# Table of elastic constant C33, Debye temperature, shear modulus and elastic constant C12 for crystals that contain molybdenum

For 19 crystals that contain molybdenum, elastic constant C33, Debye temperature, shear modulus and elastic constant C12 as calculated with PET-OMAD-S using UPET.

```
crystal,C33 (GPa),elastic Debye temperature (K),shear modulus (GPa),C12 (GPa)
ReMoO6 (P4mm),397,605.73,109.99,239
TaMo3N4 (P-3m1),698,657.05,199.62,208
TaMoN (R3m),465,403.23,101.13,205
W3Mo4 (R3m),405,361.45,104.27,205
WMo (P4/nmm),438,358.00,107.11,200
WMo3 (P4/mmm),434,376.81,100.11,187
HfTiMoN3 (P3m1),314,427.86,75.56,186
MoB (I4_1/amd),481,683.60,175.31,182
NbMo3 (R-3m),313,379.43,81.04,172
MoC (WC type),761,746.87,212.23,168
Nb3WMo3 (R3m),364,231.39,32.57,158
Zr5MoN6 (P-6m2),419,602.20,129.18,154
Al2W3Mo3 (R32),386,438.05,131.44,144
Nb2Mo (CdI2 type),209,297.58,47.85,142
Ti2Ru3Mo (P4/mmm),346,445.30,101.17,126
Al2Mo (CdI2 type),389,504.86,78.01,119
TaVMoP3 (P-6),418,524.50,121.42,112
SrMoS4 (I4_1/a),49,209.34,11.54,29
InMo3Te3 (P6_3/m),177,199.55,23.37,20
```

MoC has the highest shear modulus (212.23 GPa), and SrMoS4 has the lowest shear modulus (11.54 GPa). On the whole, the higher the shear modulus, the higher the Debye temperature. Against the trend, WMo has a higher shear modulus than Al2Mo, 107.11 GPa against 78.01 GPa, while its Debye temperature of 358.00 K is lower than the 504.86 K of Al2Mo.